## Outward shift of the neighbours, defect formation energy and maximum shift of a host atom in point defects in crystals that contain arsenic, calculated values

Values of outward shift of the neighbours, defect formation energy and maximum shift of a host atom for 19 point defects in crystals that contain arsenic. They were calculated in MACE with MACE-MPA-0.

| crystal | crystal structure | defect | mean outward shift of neighbours (Å) | defect formation energy (eV) | max. shift of a host atom (Å) |
|---|---|---|---|---|---|
| Al3Sb2As | Imm2 | Sb vacancy, cell of 29 atoms | -0.6 | 2.823 | 0.7 |
| Ga4InAs5 | R3m | As vacancy (site 2 of 5), cell of 29 atoms | -0.4 | 2.764 | 0.7 |
| AlGaInAs3 | Imm2 | As vacancy (next to 2 Al and 2 In), cell of 29 atoms | -0.4 | 2.312 | 0.7 |
| In5SbAs3P | Cm | In vacancy (site 4 of 5), cell of 29 atoms | -0.3 | 1.555 | 0.5 |
| GaInAs2 | Pm | Ga vacancy (site 4 of 4), cell of 31 atoms | -0.2 | 2.274 | 0.4 |
| GaInSbAs | P3m1 | Ga vacancy (next to 4 As), cell of 35 atoms | -0.1 | 2.103 | 0.4 |
| In2BAsP2 | I-4m2 | In-on-As antisite, cell of 30 atoms | 0.1 | 0.831 | 0.4 |
| Ba3AlAs3 | Cmce | As vacancy (next to 2 Al), cell of 27 atoms | -0.4 | 2.845 | 0.4 |
| Ga5As2P3 | R3m | Ga vacancy (site 1 of 5), cell of 29 atoms | -0.3 | 2.343 | 0.3 |
| Mg2AsBr | R3m | Mg vacancy (3-fold site), cell of 27 atoms | -0.2 | 2.851 | 0.2 |
| Al2In2AsP3 | Cm | P-on-Al antisite (next to 2 As and 2 P), +0.5% biaxial strain in the (001) plane, cell of 32 atoms | -0.1 | 2.339 | 0.1 |
| Ga2InSbAs2 | P3m1 | Ga-on-As antisite (next to 3 Ga and 1 In), cell of 24 atoms | 0.0 | 0.865 | 0.1 |
| Ga2AsP | P-4m2 | As-on-Ga antisite, cell of 32 atoms | 0.1 | 1.727 | 0.1 |
| AlGa3As2P2 | P3m1 | P-on-Ga antisite (next to 4 As), cell of 32 atoms | -0.1 | 1.635 | 0.1 |
| Ga2In2AsP3 | Pmm2 | As-on-P antisite (site 2 of 2), cell of 32 atoms | 0.1 | 0.093 | 0.1 |
| Al2BAs3 | P3m1 | As-on-Al antisite (site 1 of 2), cell of 24 atoms | 0.1 | 1.696 | 0.1 |
| Al8As5P3 | Cm | As-on-Al antisite (site 1 of 8), cell of 32 atoms | 0.1 | 1.891 | 0.1 |
| AlGa2AsP2 | P3m1 | P-on-As antisite, cell of 24 atoms | -0.1 | -0.274 | 0.1 |
| AlGaSbAs | Pmm2 | Ga-on-Al antisite, cell of 32 atoms | 0.0 | 0.135 | 0.0 |

For defect formation energy, the top value is 2.851 eV, for the Mg vacancy in Mg2AsBr. The bottom value is -0.274 eV, for the P-on-As antisite in AlGa2AsP2. The outward shift of the neighbours mostly runs against the defect formation energy. A higher defect formation energy tends to mean a smaller outward shift of the neighbours. Compare the As-on-Ga antisite in Ga2AsP with the P-on-As antisite in AlGa2AsP2. The As-on-Ga antisite in Ga2AsP has the higher defect formation energy (1.727 eV against -0.274 eV), but its outward shift of the neighbours is larger (0.1 Å against -0.1 Å). Compare the Sb vacancy in Al3Sb2As with the Mg vacancy in Mg2AsBr. Defect formation energy: 2.823 eV and 2.851 eV, nearly the same. Outward shift of the neighbours: -0.6 Å and -0.2 Å, clearly different.